Crystals of space group P4mm: mean nearest-neighbour distance and density

The mean nearest-neighbour distance and density given here for 12 crystals of space group P4mm were obtained by calculation, using LDA as implemented in GPAW.

```
crystal      mean nearest-neighbour distance (Å)  density (g/cm³)
Na2Au2TeSe                                  2.87             8.18
Na2Ag2TeSe                                  2.84             5.93
Al9CuAgIr                                   2.71             5.69
Ti2TaAl10W3                                 2.70             7.66
Al9NiAgIr                                   2.68             5.76
ZnAlGa                                      2.65             5.47
TiTaCuRu                                    2.60            11.55
Cu2Ag2PF                                    2.23             7.53
BaTiO3                                      2.08             6.26
ZrTiPb2O6                                   2.04             8.33
PbTiO3                                      1.99             8.32
MgGeO3                                      1.85             4.38
```

Na2Au2TeSe has the largest mean nearest-neighbour distance in this set, 2.87 Å, while MgGeO3 has the smallest, 1.85 Å. Knowing the density of a crystal in this set does not tell you much about its mean nearest-neighbour distance. With a density of 8.18 g/cm³ for Na2Au2TeSe and 8.33 g/cm³ for ZrTiPb2O6, the two are close in this respect. Their mean nearest-neighbour distance, however, differs clearly, at 2.87 Å against 2.04 Å.

The calculations say nothing about whether all of these crystals can be made, and a few of them exist only on paper.